## Computed maximum atomic spin moments across crystals that contain aluminium

Calculations with LDA in Quantum ESPRESSO gave the maximum atomic spin moments of 13 crystals that contain aluminium, which are listed here. The calculations used structures previously relaxed with PBE. The mean atomic mass is derived from the formula of each crystal and is not a calculated quantity.

```
crystal,structure,mean atomic mass (u),max. spin moment of an atom (μB)
Al2Co2Pt,I4/mmm,73.38,1.29
AlCo2Ni,Pmmm,50.89,1.12
AlFe3,Fm-3m,48.63,2.38
Ti4Al4NiCu3,Pm,45.73,0.42
La2AlFeO6,P4/mmm,45.66,2.87
AlFeAsN,P3m1,42.94,2.82
AlFe,CsCl type,41.41,0.71
MnAl,CsCl type,40.96,1.65
Al2Co,CdI2 type,37.63,0.46
AlFePN,P3m1,31.95,2.85
AlCo2O4,spinel,29.83,2.72
Al4CdCuO8,F-43m,29.42,0.58
YTiAl2O6,P-3m1,28.67,0.71
```

The maximum atomic spin moment and the mean atomic mass show no clear relation in this table.